Each row of the table is one of 10 crystals of three elements. The columns give the net spin moment per atom, volume per atom and degree of spin polarisation near the Fermi level. These are results of PBEsol calculations in VASP.

```
crystal    structure  net moment per atom (μB)  volume per atom (Å³)  degree of spin polarisation (%)
Mn3Fe2Co3       R-3m                     1.832                  10.8                             26.5
Fe3Ni4Pt      P4/mmm                     1.414                  11.4                             55.1
CrFeTe2        P-3m1                     1.006                  18.5                             68.9
CaMnZn        P4/nmm                     0.992                  20.4                             46.8
Co2NiPt3        Cmmm                     0.926                  12.9                             54.4
Cr2CN         P4/mmm                     0.756                   8.4                             27.4
CaMnZn2       P4/nmm                     0.744                  19.7                             48.2
CrGaF5          Immm                     0.571                  12.8                            100.0
LiNiO2          R-3m                     0.250                   8.2                             99.9
HfTiAg3         P4mm                     0.036                  17.3                              4.5
```

The volume per atom ranges from 8.2 Å³ for LiNiO2 to 20.4 Å³ for CaMnZn. There is no clear link between the volume per atom and the degree of spin polarisation near the Fermi level in this set. The volume per atom of Co2NiPt3 is 12.9 Å³, close to the 12.8 Å³ of CrGaF5. Yet the degree of spin polarisation near the Fermi level of Co2NiPt3 is 54.4 %, while that of CrGaF5 is 100.0 %. 3 crystals in the table contain nickel. Their mean volume per atom is 10.8 Å³. The mean for the others is 15.4 Å³.